# Computed density, formation energy and net spin moment per atom of crystals that contain manganese

For 9 crystals that contain manganese, the table gives the density, formation energy and net spin moment per atom as calculated with PBEsol. The calculations were run in Quantum ESPRESSO. The mean atomic mass is given by the formula alone, so it is not a calculated result.

\begin{tabular}{lrrrr}
\hline
crystal & mean atomic mass (u) & density (g/cm³) & formation energy (eV/atom) & net moment per atom (μB) \\
\hline
Sr3Mn2O8 (R-3m) & 39 & 4.753 & -2.3857 & 0.3 \\
NbMnO4 (Cmmm) & 35 & 5.269 & -2.2749 & 0.7 \\
V2MnNiO7 (C2) & 30 & 4.237 & -1.9242 & 0.6 \\
MgMn4O8 (R-3m) & 29 & 4.604 & -1.8696 & 0.8 \\
K2Na4MnCl8 (I4/mmm) & 34 & 2.147 & -1.7108 & 0.3 \\
MnAlSbS (R3m) & 59 & 3.960 & -0.2275 & 1.2 \\
Mn3Co3Ni2N2 (P4mm) & 49 & 7.990 & -0.1187 & 1.2 \\
MgMn3Te4 (P-43m) & 87 & 4.623 & -0.1095 & 1.9 \\
Mn3Zn4Cr (P4/mmm) & 60 & 7.704 & 0.1681 & 1.4 \\
\hline
\end{tabular}

The 4 crystals that contain oxygen have a mean net spin moment per atom of 0.6 μB, the others one of 1.2 μB. Crystals with a higher formation energy mostly have a larger net spin moment per atom as well. K2Na4MnCl8 and NbMnO4 go against this. The formation energy of K2Na4MnCl8 is higher (-1.7108 eV/atom against -2.2749 eV/atom), but its net spin moment per atom is smaller than that of NbMnO4 (0.3 μB against 0.7 μB).